For 6 crystals of space group P-6m2, we calculated the bulk modulus, elastic constant C44 and lattice thermal conductivity at 300 K with PET-OMat-S+D3(BJ) in UPET 0.3.1, and the results are collected below.

| crystal | bulk modulus (GPa) | C44 (GPa) | lattice thermal conductivity at 300 K (W/(m K)) |
|---|---|---|---|
| CsZnSb | 25.01 | 10.8 | 2.03 |
| CsZnAs | 31.73 | 12.0 | 2.88 |
| CsZnP | 36.41 | 11.1 | 3.57 |
| InSe | 29.15 | 10.3 | 6.80 |
| LaScO3 | 110.81 | 22.3 | 8.69 |
| LaLuO3 | 107.90 | 22.4 | 9.38 |

On the whole, crystals with a higher elastic constant C44 also have a higher bulk modulus, though the trend is not strict. One exception is CsZnSb against InSe: CsZnSb has the higher elastic constant C44 (10.8 GPa against 10.3 GPa), yet its bulk modulus is lower, at 25.01 GPa compared with 29.15 GPa.